**A look at films that contain sulfur through their electron affinity, band gap and ionisation energy**

Here are 6 films that contain sulfur, each with its electron affinity, band gap and ionisation energy as calculated by PBE+D3. The calculations were run in GPAW. The atomic positions and cell shapes come from an earlier relaxation with r2SCAN, a different method from the one used for the values themselves.

| crystal | crystal structure | film | electron affinity (eV) | band gap (eV) | ionisation energy (eV) |
|---|---|---|---|---|---|
| SnS2(001) | Fd-3m | 10.4 Å | 5.01 | 1.0 | 5.970 |
| AlGaS3(001) | C2/m | 13.5 Å | 4.89 | 1.6 | 6.494 |
| CdHgSeS(11-20) | R3m | 8.6 Å | 4.55 | 1.1 | 5.642 |
| AgGaS2(110) | I-42d | 6.1 Å | 3.96 | 2.0 | 5.962 |
| BiSI(010) | Pnma | 8.3 Å | 3.66 | 2.1 | 5.714 |
| KBiS2(10-10) | R-3m | 4.8 Å | 3.30 | 0.5 | 3.760 |

The electron affinity ranges from 3.30 eV for KBiS2(10-10) up to 5.01 eV for SnS2(001). There is a general tendency in the table for a larger electron affinity to go along with a higher ionisation energy. The tendency does not hold everywhere. Compared with AlGaS3(001), SnS2(001) has a larger electron affinity (5.01 eV against 4.89 eV) but a lower ionisation energy (5.970 eV against 6.494 eV).